### The maximum zone-centre phonon frequency without LO shift and volume per atom of crystals of four elements

Calculations with SevenNet-l3i5 in SevenNet have given us the maximum zone-centre phonon frequency without LO shift and volume per atom of 15 crystals of four elements, which are set out in the table below.

```
crystal     structure  max. phonon at Γ, no LO shift (cm⁻¹)  volume per atom (Å³)
SrCaSn2Se6      Fm-3m                                222.63                29.414
TiTa2NbCo8       P3m1                                325.45                12.579
LiScTaS4         P2/m                                343.86                19.417
VCo2Ni2Si3         Pm                                417.20                11.636
GeSnPbC          P3m1                                509.13                22.801
Hf2TiCrN4        Pmm2                                520.11                10.656
VAlCu4O6         F222                                570.87                 9.956
ZrCdSeC          P3m1                                657.56                23.813
BaSrZr2O6        Amm2                                722.92                15.125
Na2LiNbO4       P-6m2                                763.23                13.262
Sr2YNbO6       P4/mmm                                789.03                15.158
KScSn2O6       P4/mmm                                822.30                13.188
CsLiTa2O6         R3m                                863.10                13.694
NaHf2BiO6       Fm-3m                                878.39                13.884
ScTaGe2O6       Fm-3m                                893.97                12.947
```

Within this set, the maximum zone-centre phonon frequency without LO shift does not follow the volume per atom in any recognisable way.